## Formation energy and volume per atom for a set of crystals that contain nitrogen

Listed here are the formation energy and volume per atom of 16 crystals that contain nitrogen, as obtained from PET-MAD-S 1.6 calculations run in UPET. The mean atomic mass in the table is not a result of the calculations. It follows directly from the formula.

| crystal | formation energy (eV/atom) | mean atomic mass (u) | volume per atom (Å³) |
|---|---|---|---|
| AlInB2N4 (Cm) | -0.710 | 27 | 10.006 |
| Sc3AlGa3N7 (Cm) | -1.196 | 34 | 10.133 |
| Al3Cu3N2F6 (P-4m2) | -1.882 | 30 | 10.303 |
| Mg2PN3 (Cmc2_1) | -1.156 | 20 | 10.788 |
| YAlGaN3 (Imm2) | -1.038 | 38 | 10.929 |
| YScGa2N4 (R3m) | -1.068 | 41 | 11.107 |
| Al6GaInN8 (Pm) | -1.298 | 29 | 11.136 |
| ZrMoCN (P-3m1) | -0.575 | 53 | 11.752 |
| Hf3NbC2N2 (Cm) | -1.455 | 85 | 11.839 |
| Si3Ge2SnN8 (Cc) | -0.644 | 33 | 11.988 |
| Hf2Nb3SiCN3 (Imm2) | -1.000 | 72 | 12.594 |
| TaNbPN (P1) | -0.846 | 80 | 13.541 |
| AlIn3N4 (P-43m) | -0.456 | 53 | 14.113 |
| Ga4P3N (R3m) | -0.372 | 48 | 17.909 |
| AlIn2As2N (I-4m2) | -0.244 | 70 | 21.778 |
| ScAlIn4As5N (P3m1) | -0.427 | 77 | 25.063 |

The volume per atom ranges from 10.006 Å³ for AlInB2N4 to 25.063 Å³ for ScAlIn4As5N. Crystals with a higher mean atomic mass mostly have a larger volume per atom as well. One exception is Hf3NbC2N2. Its mean atomic mass is higher than that of Ga4P3N (85 u against 48 u), and still its volume per atom, at 11.839 Å³, is smaller than that of Ga4P3N, at 17.909 Å³. If we separate the 5 crystals that contain indium from the rest, their mean volume per atom is 16.419 Å³, against 12.080 Å³ for the rest.